The table lists the elastic constant C13, elastic constant C12, shear modulus and maximum zone-centre phonon frequency without LO shift of 8 crystals that contain lanthanum, calculated with MACE-MPA-0 in MACE.

```
crystal    structure  C13 (GPa)  C12 (GPa)  shear modulus (GPa)  max. phonon at Γ, no LO shift (cm⁻¹)
LaMgBiSb      P4/nmm       25.6       42.1                   26                                   217
RbLaPb2O6     P4/mmm       63.0       59.1                   55                                   548
LaSc2InO6         R3       60.4      115.1                   57                                   586
LaIrPb2O6        R-3       58.8       63.5                   25                                   611
RbLaGe2O6     P4/mmm      112.7      106.0                  107                                   626
Ca2LaIrO6        R-3       79.0       99.2                   46                                   639
La2ReO5         P4/n       94.7       99.5                   51                                   704
LaCeH6          R-3m       22.7       41.6                   45                                  1059
```

- At 112.7 GPa, the elastic constant C13 of RbLaGe2O6 is the highest in the table. At 22.7 GPa, that of LaCeH6 is the lowest.
- Elastic constant C12 and elastic constant C13 mostly rise together: a higher elastic constant C12 usually means a higher elastic constant C13.
- LaSc2InO6 and Ca2LaIrO6 are an exception. With 115.1 GPa against 99.2 GPa, LaSc2InO6 has the higher elastic constant C12, yet its elastic constant C13 of 60.4 GPa is lower than the 79.0 GPa of Ca2LaIrO6.